### Results for crystals that contain carbon: density of states near the Fermi level and volume per atom

This table contains density of states near the Fermi level and volume per atom of 14 crystals that contain carbon. The values come from PBEsol calculations run in SIESTA.

| crystal | DOS within 0.2 eV of the Fermi level (states/eV per atom) | volume per atom (Å³) |
|---|---|---|
| Ca3Hf3Pb2C2 (P-4m2) | 0.52 | 20.59 |
| MgAg3C (Pm-3m) | 0.17 | 15.94 |
| TiNb2SiC4 (P3m1) | 0.44 | 12.83 |
| Zr3Hf2C5 (R-3m) | 0.15 | 12.57 |
| W2C (P-31m) | 0.57 | 12.39 |
| Ta2NbC3 (P-62m) | 0.59 | 11.93 |
| Hf2CN (R-3m) | 0.22 | 11.90 |
| Si3C2 (R3m) | 0.15 | 11.75 |
| VWC (Pmn2_1) | 0.52 | 11.53 |
| Nb4WC2N3 (P-6m2) | 0.35 | 10.75 |
| Mn3AlC (Pm-3m) | 0.74 | 10.73 |
| YNi2B2C (I4/mmm) | 0.48 | 10.58 |
| Ti3Ta2CN4 (Cm) | 0.60 | 10.24 |
| VWCN (P2/m) | 0.32 | 9.40 |

Sorting the entries by volume per atom does not produce any clear trend in density of states near the Fermi level. Ca3Hf3Pb2C2 has the largest volume per atom, at 20.59 Å³. VWCN has the smallest, at 9.40 Å³.